Crystals of space group P3m1 that contain oxygen: minimum direct gap and formation energy

Here are 14 crystals of space group P3m1 that contain oxygen with their minimum direct gap and formation energy. The values come from PBE calculations run in CP2K 2026.2.

```
crystal     minimum direct gap (eV)  formation energy (eV/atom)
LuScO3                        3.898                       -3.44
CaZn3Cd2O6                    0.462                       -1.42
LaLuY2O6                      4.170                       -3.42
Zn2GeO3                       1.027                       -1.13
Mg4HfGeO8                     3.315                       -2.50
La2YAlO6                      2.981                       -2.96
CaZnO2                        1.494                       -2.02
LiYSeO                        1.856                       -2.17
ZnSnO2                        0.743                       -1.06
LaY2ScO6                      3.870                       -3.38
LiYSO                         2.655                       -2.31
LiYTeO                        0.609                       -1.87
LaLu2ScO6                     3.722                       -3.35
La2LuScO6                     3.697                       -3.31
```

As a rule, a higher formation energy goes along with a smaller minimum direct gap in this table, though it doesn't hold for every pair. A case that breaks the pattern is Zn2GeO3. Its formation energy is higher than that of LiYTeO (-1.13 eV/atom vs. -1.87 eV/atom), and still its minimum direct gap is larger, 1.027 eV against 0.609 eV for LiYTeO. Likewise for ZnSnO2 and CaZn3Cd2O6, the formation energy is higher for ZnSnO2 (-1.06 eV/atom, compared with -1.42 eV/atom for CaZn3Cd2O6), and still the minimum direct gap of ZnSnO2 is larger (0.743 eV, compared with 0.462 eV). The 4 crystals that contain zinc have a mean formation energy of -1.41 eV/atom. The rest come to -2.87 eV/atom. Of all the crystals listed, ZnSnO2 has the highest formation energy and LuScO3 the lowest formation energy: -1.06 eV/atom and -3.44 eV/atom, respectively. Look at LiYSO -2.31 eV/atom, LiYSeO -2.17 eV/atom, LiYTeO -1.87 eV/atom: one element changes down a group, and the formation energy increases every time.